### Results for point defects in crystals that contain gallium: outward shift of the neighbours and maximum shift of a host atom

This table gives calculated values of the outward shift of the neighbours and maximum shift of a host atom for 7 point defects in crystals that contain gallium. All values come from PBE calculations run in GPAW.

```
crystal     crystal structure                                               defect  mean outward shift of neighbours (Å)  max. shift of a host atom (Å)
LiGaSeS                  P3m1                          S vacancy, cell of 35 atoms                                   0.3                           0.37
GaS                         –            Ga-on-S antisite, sheet, cell of 36 atoms                                   0.2                           0.24
CsRbGa2S4                  C2                         Rb vacancy, cell of 31 atoms                                   0.1                           0.33
Ga2InAs3                 P3m1    In-on-Ga antisite (site 2 of 2), cell of 24 atoms                                   0.1                           0.14
AlGa2SbAs2               P3m1   Al-on-As antisite (next to 4 Ga), cell of 24 atoms                                   0.0                           0.06
NbGaC2                 P6_3mc  C vacancy (next to 1 Ga and 3 Nb), cell of 31 atoms                                   0.0                           0.17
YGa5Co                 P4/mmm                          Y vacancy, cell of 27 atoms                                  -0.1                           0.16
```

Of all crystals in the table, the S vacancy in LiGaSeS has the largest maximum shift of a host atom (0.37 Å), and the Al-on-As antisite in AlGa2SbAs2 has the smallest maximum shift of a host atom (0.06 Å). Crystals with a larger outward shift of the neighbours tend to have a larger maximum shift of a host atom as well.

The In-on-Ga antisite in Ga2InAs3 and the C vacancy in NbGaC2 go against this tendency. The outward shift of the neighbours is 0.1 Å for the In-on-Ga antisite in Ga2InAs3 and 0.0 Å for the C vacancy in NbGaC2, so it is larger for the In-on-Ga antisite in Ga2InAs3, but the maximum shift of a host atom of the In-on-Ga antisite in Ga2InAs3 is smaller: 0.14 Å compared with 0.17 Å. The 3 crystals that contain sulfur have a mean maximum shift of a host atom of 0.31 Å, the others one of 0.13 Å.